### Iodine vacancies in crystals that contain iodine, calculated gap between filled and empty levels and maximum atomic spin moment

We ran PBEsol calculations in Quantum ESPRESSO 7.5 for 6 iodine vacancies in crystals that contain iodine. The table shows the resulting gap between filled and empty levels and maximum atomic spin moment.

```
crystal,crystal structure,defect,gap between filled and empty levels (eV),max. spin moment of an atom (μB)
CaMg2I6,–,"I vacancy (next to 3 Mg), sheet, cell of 26 atoms",0.58,0.1
LiIO3,P6_3,"I vacancy, cell of 29 atoms",0.00,0.1
SrLi4Se2I2,P4/mmm,"I vacancy (4-fold site), cell of 35 atoms",0.28,0.0
Ba2SbI,P3m1,"I vacancy, cell of 35 atoms",0.22,0.0
CsI,rock salt,"I vacancy, cell of 31 atoms",0.03,0.0
Ca2IN,R-3m,"I vacancy, cell of 27 atoms",0.40,0.0
```

The gap between filled and empty levels ranges from 0.00 eV for the I vacancy in LiIO3 to 0.58 eV for the I vacancy in CaMg2I6. In these crystals, gap between filled and empty levels and maximum atomic spin moment do not appear to be related in any clear way.